The mean nearest-neighbour distance and ionisation energy below are computed values. We got them with PBE+D3(BJ) in VASP, for 13 sheets that contain molybdenum.

| crystal | form | mean nearest-neighbour distance (Å) | ionisation energy (eV) |
|---|---|---|---|
| ZrMo2O8 | single layer | 1.7906 | 8.810 |
| MoS2 | 5 layers | 2.3995 | 5.223 |
| MoSe2 | parallel, Se over Se | 2.5296 | 5.259 |
| MoSeS | single layer | 2.4473 | 5.533 |
| WMoSe4 | single layer | 2.5340 | 5.171 |
| WMo2Se4S2 | single layer | 2.4721 | 5.372 |
| V2WMoO10 | single layer | 1.7283 | 5.763 |
| Ta2Mo2O11 | 2 layers | 1.8140 | 8.649 |
| WMo2Se2S4 | single layer | 2.4286 | 5.572 |
| MoTe2 | single layer | 2.7305 | 4.834 |
| WMoSe3S | 2 layers | 2.4680 | 5.310 |
| NbMoS4 | single layer | 2.4213 | 5.919 |
| MoTeSe | single layer | 2.5999 | 4.977 |

The ionisation energy runs from 4.834 eV for MoTe2 up to 8.810 eV for ZrMo2O8. Now compare the ionisation energy with the mean nearest-neighbour distance. A higher ionisation energy mostly comes with a smaller mean nearest-neighbour distance. The trend isn't perfect. Compare MoSeS with MoS2. Ionisation energy: 5.533 eV and 5.223 eV. Mean nearest-neighbour distance: 2.4473 Å and 2.3995 Å. So MoSeS has the higher ionisation energy, but its mean nearest-neighbour distance is larger. One more case is Ta2Mo2O11 against V2WMoO10. The ionisation energy goes 8.649 eV for Ta2Mo2O11 and 5.763 eV for V2WMoO10. The mean nearest-neighbour distance goes 1.8140 Å for Ta2Mo2O11 and 1.7283 Å for V2WMoO10. So Ta2Mo2O11 has the higher ionisation energy, but its mean nearest-neighbour distance is larger.